This table covers 11 point defects in crystals that contain oxygen. For each it gives maximum gap near the Fermi level and maximum atomic spin moment, as calculated with BEEF-vdW using VASP 6.6.1. Before these calculations, all crystal structures had been relaxed with r2SCAN.

```
crystal    crystal structure                      defect  max. gap near the Fermi level (eV)  max. spin moment of an atom (μB)
ScTaO4                  P2/c  Mo-doped, cell of 24 atoms                                 2.4                              0.78
BaZrO3      cubic perovskite   P-doped, cell of 40 atoms                                 1.4                              0.32
LaNbO4                  C2/c  Sr-doped, cell of 24 atoms                                 4.2                              0.07
YGaO3                   Pnma  Zn-doped, cell of 40 atoms                                 3.8                              0.15
Ba2ZrO4               I4/mmm  Cs-doped, cell of 35 atoms                                 3.2                              0.14
AlCuO2              P6_3/mmc  Cd-doped, cell of 32 atoms                                 1.1                              0.17
MoO3                  P2_1/c  Lu-doped, cell of 32 atoms                                 1.0                              0.69
BiFeO3                   R3c  Cr-doped, cell of 30 atoms                                 0.7                              3.78
Ba2LaNbO6               C2/m                      25% Sn                                 3.2                              0.08
In2Si2O7                C2/m  As-doped, cell of 44 atoms                                 0.8                              0.35
SrTiO3      cubic perovskite   C-doped, cell of 40 atoms                                 0.2                              0.69
```

Of these crystals, Sr-doped LaNbO4 has the largest maximum gap near the Fermi level, at 4.2 eV. C-doped SrTiO3 has the smallest maximum gap near the Fermi level, at 0.2 eV. In general, the larger the maximum gap near the Fermi level, the smaller the maximum atomic spin moment. Mo-doped ScTaO4 and As-doped In2Si2O7 go against this. The maximum gap near the Fermi level of Mo-doped ScTaO4 is larger, 2.4 eV against 0.8 eV. Yet its maximum atomic spin moment is larger, 0.78 μB against 0.35 μB.